## Films that contain nickel and their calculated work function and density of states near the Fermi level

This brief covers 8 films that contain nickel. Their work function and density of states near the Fermi level, as listed in the table, were calculated with LDA in SIESTA. Prior to these calculations, all structures were relaxed using r2SCAN.

```
crystal        crystal structure    film  work function (eV)  DOS within 0.2 eV of the Fermi level (states/eV per atom)
ZnAl4Ni(100)                I422  15.1 Å                4.24                                                        0.4
InNiAg(11-20)               P3m1   8.9 Å                4.59                                                        0.5
CoNiSi2(100)                P2_1   4.4 Å                4.88                                                        0.5
Ni3Sn4(001)                 C2/m  15.0 Å                4.34                                                        0.6
Ni2Si(111)          antifluorite  15.2 Å                4.54                                                        0.6
NiSbS(001)                 P2_13   5.9 Å                4.78                                                        0.6
NiAuSn(001)               I4/mmm  12.5 Å                4.62                                                        0.7
KNi2Se2(101)              I4/mmm  11.1 Å                4.16                                                        1.1
```

The highest density of states near the Fermi level in the table belongs to KNi2Se2(101) (1.1 states/eV per atom). The lowest belongs to ZnAl4Ni(100) (0.4 states/eV per atom). No clear relation between work function and density of states near the Fermi level is evident in this table.